The table below gives the volume per atom and formation energy of 7 crystals that contain bismuth, calculated with optB88-vdW in CP2K.

```
crystal     structure  volume per atom (Å³)  formation energy (eV/atom)
Cs4Bi3Cl3          Cm                  47.6                      -1.209
Ba3SrBiSb        Pmmm                  44.1                      -0.903
Ge2Bi2Te5          Cm                  34.8                      -0.126
Bi2TeSe          P3m1                  34.2                      -0.273
Ge2BiAsTe5       P3m1                  30.9                      -0.123
AuBi        NiAs type                  27.0                       0.001
GeBiSbSe4         R3m                  26.8                      -0.064
```

The largest volume per atom in the table belongs to Cs4Bi3Cl3, at 47.6 Å³, and the smallest to GeBiSbSe4, at 26.8 Å³. Compare volume per atom and formation energy and you find that the larger the volume per atom, the lower the formation energy, in most but not all cases. The tendency does not hold everywhere. Take Ge2Bi2Te5 and Bi2TeSe: Ge2Bi2Te5 has the larger volume per atom, 34.8 Å³ against 34.2 Å³, but its formation energy of -0.126 eV/atom is higher than the -0.273 eV/atom of Bi2TeSe. The 3 crystals that contain germanium have a mean volume per atom of 30.8 Å³. For the others the mean is 38.2 Å³.